# Table of mean nearest-neighbour distance and surface energy for films that contain boron

The table lists the mean nearest-neighbour distance and surface energy of 12 films that contain boron. All values were calculated with PET-OMat-S in UPET.

```
crystal	crystal structure	film	mean nearest-neighbour distance (Å)	surface energy (J/m²)
InBP2(11-20)	R3m	3.6 Å	2.0446	0.135
GaBAs2(11-20)	R3m	11.2 Å	2.1737	0.365
InBPN(11-20)	R3m	10.2 Å	1.7783	0.902
AlBN2(11-20)	P3m1	7.2 Å	1.5969	1.019
BAsO4(100)	I-4	4.5 Å	1.5007	1.316
Ti2BC(100)	P2_1/m	8.7 Å	2.0159	1.590
ZnAlIr4B4(110)	C2/m	8.5 Å	2.1758	1.808
LuNi2B2C(100)	I4/mmm	3.4 Å	1.7881	2.059
TaB(001)	rock salt	4.6 Å	2.2767	2.196
FeCo3B2(110)	Fmm2	7.3 Å	2.0317	2.616
MnB(001)	Pnma	8.1 Å	1.9471	3.147
FeCoB(010)	Ima2	7.5 Å	2.0287	3.229
```

No consistent relation between the mean nearest-neighbour distance and the surface energy appears in this set. The surface energy ranges from 0.135 J/m² for InBP2(11-20) to 3.229 J/m² for FeCoB(010). Compare GaBAs2(11-20) and ZnAlIr4B4(110). Mean nearest-neighbour distance: 2.1737 Å and 2.1758 Å. Surface energy: 0.365 J/m² and 1.808 J/m². Similar mean nearest-neighbour distance, different surface energy.